### Computed minimum direct gaps for a set of crystals that contain germanium

We report the minimum direct gaps of 7 crystals that contain germanium, calculated at the PBE0@PBE level with GPAW. Prior to these calculations, all structures were relaxed using PBEsol. The column for mean atomic mass is taken from the formula and is not a result of the calculations.

| crystal | mean atomic mass (u) | minimum direct gap (eV) |
|---|---|---|
| Li4GeO4 (Cmcm) | 18.27 | 6.86 |
| Ge2CO6 (C222) | 28.14 | 6.27 |
| Na2MgGeO4 (C2/m) | 25.86 | 5.28 |
| Ge2SiN4 (R3m) | 32.77 | 3.89 |
| MgZnGe2O4 (P3m1) | 37.37 | 2.42 |
| Si7Ge8Sn (P-4m2) | 56.02 | 1.43 |
| Sr2Ge (Pnma) | 82.62 | 1.40 |

A higher mean atomic mass is, for the most part, accompanied by a smaller minimum direct gap. Comparing Ge2CO6 with Na2MgGeO4 illustrates a departure from the trend. With a mean atomic mass of 28.14 u against 25.86 u, Ge2CO6 might be expected to follow the pattern, yet its minimum direct gap of 6.27 eV is larger than the 5.28 eV found for Na2MgGeO4.